### Calculated transverse speed of sound, Poisson's ratio, bulk modulus and maximum zone-centre phonon frequency without LO shift of crystals that contain indium

This table summarizes transverse speed of sound, Poisson's ratio, bulk modulus and maximum zone-centre phonon frequency without LO shift of 15 crystals that contain indium, as computed at the PBEsol level with the unnamed code.

```
crystal            transverse speed of sound (km/s)  Poisson's ratio  bulk modulus (GPa)  max. phonon at Γ, no LO shift (cm⁻¹)
InCuAg2 (P-6m2)                               1.688             0.37                  98                                201.41
In2CoCu (Heusler)                             1.983             0.37                 127                                172.88
La2TiInO6 (R-3)                               2.696             0.36                 159                                644.50
In3Ir2 (P-3m1)                                2.072             0.34                 151                                199.42
In4SbP3 (R3m)                                 2.182             0.32                  58                                314.49
GaIn2As2N (I-4m2)                             2.392             0.31                  78                                405.72
In5BN6 (P31m)                                 3.159             0.31                 158                                801.56
AlIn5As3P3 (P3m1)                             2.517             0.29                  63                                358.93
Al2GaIn2P5 (R3m)                              3.247             0.28                  77                                445.68
Ga4In3Sb7 (R3m)                               2.076             0.28                  47                                207.53
CsInS2 (I4/mcm)                               1.704             0.27                  24                                325.46
AlGa2In2P5 (Cm)                               3.174             0.27                  77                                418.05
InB2N3 (Cmc2_1)                               5.057             0.26                 263                               1034.55
BeInN (P2_1/c)                                2.972             0.24                  82                               1034.94
Sc3Al2InN6 (Cm)                               5.254             0.23                 216                                701.28
```

Where the maximum zone-centre phonon frequency without LO shift is higher, the transverse speed of sound is usually higher too. This does not hold for BeInN and Al2GaIn2P5: BeInN has the higher maximum zone-centre phonon frequency without LO shift (1034.94 cm⁻¹ against 445.68 cm⁻¹), but its transverse speed of sound is lower (2.972 km/s against 3.247 km/s). Among the 5 crystals that contain nitrogen, the mean maximum zone-centre phonon frequency without LO shift is 795.61 cm⁻¹. For all others it is 328.83 cm⁻¹. For InB2N3 and BeInN, the maximum zone-centre phonon frequencies without LO shift almost coincide at 1034.55 cm⁻¹ and 1034.94 cm⁻¹, while the transverse speeds of sound are 5.057 km/s and 2.972 km/s.